The following table presents calculated values of the band gap, ionisation energy and electron affinity for 14 films with (11-20) faces. The calculations were performed in GPAW 26.7.0 with PBE. The calculations were performed on crystal structures that had first been relaxed with PBEsol.

| crystal | crystal structure | film | band gap (eV) | ionisation energy (eV) | electron affinity (eV) |
|---|---|---|---|---|---|
| Y2ScGaN4(11-20) | – | 8 Å, Ga at the surface | 1.363 | 3.4 | 2.1 |
| BeO(11-20) | wurtzite | 10.8 Å | 6.811 | 7.1 | 0.3 |
| Ga2AsP(11-20) | P3m1 | 3.9 Å | 1.905 | 5.6 | 3.7 |
| CdSiP2(11-20) | – | 8 Å, P at the surface | 0.529 | 5.1 | 4.6 |
| CdSnAsP(11-20) | R3m | 8.5 Å | 0.414 | 4.9 | 4.5 |
| MgZn3O4(11-20) | P3m1 | 6.5 Å | 1.814 | 5.9 | 4.1 |
| Y2ScAlN4(11-20) | – | 8 Å, Al at the surface | 1.462 | 3.4 | 2.0 |
| KTlBr2(11-20) | P-3m1 | 9.0 Å | 3.172 | 5.4 | 2.3 |
| GaTlAsP(11-20) | P3m1 | 6.1 Å | 0.487 | 5.1 | 4.7 |
| Al2InAs3(11-20) | P3m1 | 8.2 Å | 1.141 | 5.2 | 4.1 |
| TiO2(11-20) | P6_222 | 9.5 Å | 2.924 | 7.2 | 4.3 |
| CdSe(11-20) | wurtzite | 4.3 Å | 2.154 | 5.9 | 3.7 |
| Cd2SeS(11-20) | R-3m | 7.8 Å | 0.173 | 5.1 | 4.9 |
| CaSb2O6(11-20) | P-31m | 10.5 Å | 1.756 | 7.1 | 5.3 |

A tendency can be observed for the ionisation energy to be higher in crystals whose band gap is larger, though not without exceptions. KTlBr2(11-20) departs from this tendency: its band gap is larger than that of CaSb2O6(11-20) (3.172 eV against 1.756 eV), yet its ionisation energy is lower (5.4 eV against 7.1 eV). A mean band gap of 3.326 eV is found for the 4 crystals that contain oxygen, compared with 1.280 eV for the rest of the table.